### Table of maximum shift of a host atom and defect formation energy for arsenic vacancies

Calculations with PET-MAD-S 1.6 in UPET 0.3.1 give the maximum shift of a host atom and defect formation energy of the 15 arsenic vacancies shown in the table.

\begin{tabular}{lrrrr}
\hline
crystal & crystal structure & defect & max. shift of a host atom (Å) & defect formation energy (eV) \\
\hline
NbMoAs2 & P-3m1 & As vacancy (site 2 of 2), cell of 31 atoms & 0.102 & 3.4 \\
Sr2AsF & P4/mmm & As vacancy, −3\% biaxial strain in the (001) plane, cell of 31 atoms & 0.064 & 4.8 \\
CuAsS & Pnma & As vacancy, cell of 23 atoms & 0.487 & 1.5 \\
RuAsP & Pmn2\_1 & As vacancy, cell of 23 atoms & 0.272 & 2.5 \\
ScAs & rock salt & As vacancy, cell of 31 atoms & 0.127 & 3.6 \\
GaInAs2 & R3m & As vacancy (next to 3 Ga and 1 In), cell of 27 atoms & 0.810 & 3.0 \\
Ta5As4 & I4/m & As vacancy, cell of 26 atoms & 0.104 & 3.5 \\
BiAs & R3m & As vacancy, cell of 31 atoms & 0.145 & 1.0 \\
Mo5As4 & I4/m & As vacancy, cell of 26 atoms & 0.137 & 2.2 \\
AlInSbAs & R3m & As vacancy, cell of 27 atoms & 1.539 & 1.1 \\
Nb2AsP & Cm & As vacancy (site 2 of 3), cell of 35 atoms & 0.066 & 3.8 \\
InMo6As & Pm-3 & As vacancy, cell of 31 atoms & 0.042 & 3.5 \\
Ga3In3As5P & R3 & As vacancy (site 3 of 3), cell of 23 atoms & 0.759 & 3.3 \\
In3AsN2 & P6\_3mc & As vacancy, cell of 35 atoms & 0.412 & -0.3 \\
GaB2As3 & Imm2 & As vacancy (3-fold site), cell of 29 atoms & 2.553 & 2.9 \\
\hline
\end{tabular}

The defect formation energy is highest for the As vacancy in Sr2AsF and lowest for the As vacancy in In3AsN2, at 4.8 eV and -0.3 eV respectively. The maximum shift of a host atom and the defect formation energy tend to run in opposite directions: where the maximum shift of a host atom is larger, the defect formation energy is usually lower. Compare the As vacancy in GaInAs2 and the As vacancy in BiAs: the maximum shift of a host atom is 0.810 Å for the As vacancy in GaInAs2 and 0.145 Å for the As vacancy in BiAs, so the As vacancy in GaInAs2 has the larger maximum shift of a host atom. Its defect formation energy, however, is higher: 3.0 eV against 1.0 eV. The defects are neutral, and their energies refer to atoms exchanged with the pure elements.